## The Drude plasma energy and basal-plane product of resistivity and mean free path of crystals that contain germanium

The table below lists the Drude plasma energy and basal-plane product of resistivity and mean free path of 9 crystals that contain germanium, all calculated with PBEsol in VASP 6.6.1.

| crystal | Drude plasma energy (eV) | basal-plane product of resistivity and mean free path (×10⁻¹⁶ Ω m²) |
|---|---|---|
| MoSiGe (P4/nmm) | 2.31 | 60.222 |
| Mo2Si3Ge (P4mm) | 2.32 | 61.596 |
| BaRh2Ge2 (I4/mmm) | 3.33 | 32.159 |
| TiVGe (P4/nmm) | 3.79 | 11.664 |
| LaRh2Ge2 (I4/mmm) | 3.98 | 21.154 |
| SrAlGe (P-6m2) | 4.09 | 16.582 |
| SrMg2InGe (I4mm) | 4.15 | 18.542 |
| CoWSi2Ge2 (P4/mmm) | 4.43 | 15.398 |
| SrGeSn (P-6m2) | 4.99 | 14.079 |

Among these crystals, the highest Drude plasma energy belongs to SrGeSn (4.99 eV) and the lowest Drude plasma energy to MoSiGe (2.31 eV). In most cases, a crystal with a higher Drude plasma energy has a smaller basal-plane product of resistivity and mean free path. SrMg2InGe and TiVGe run against this tendency: the Drude plasma energy of SrMg2InGe is higher (4.15 eV against 3.79 eV), yet its basal-plane product of resistivity and mean free path is larger (18.542 ×10⁻¹⁶ Ω m² against 11.664 ×10⁻¹⁶ Ω m²). Averaged over the 3 crystals that contain strontium, the Drude plasma energy is 4.41 eV. For the remaining crystals the mean is 3.36 eV.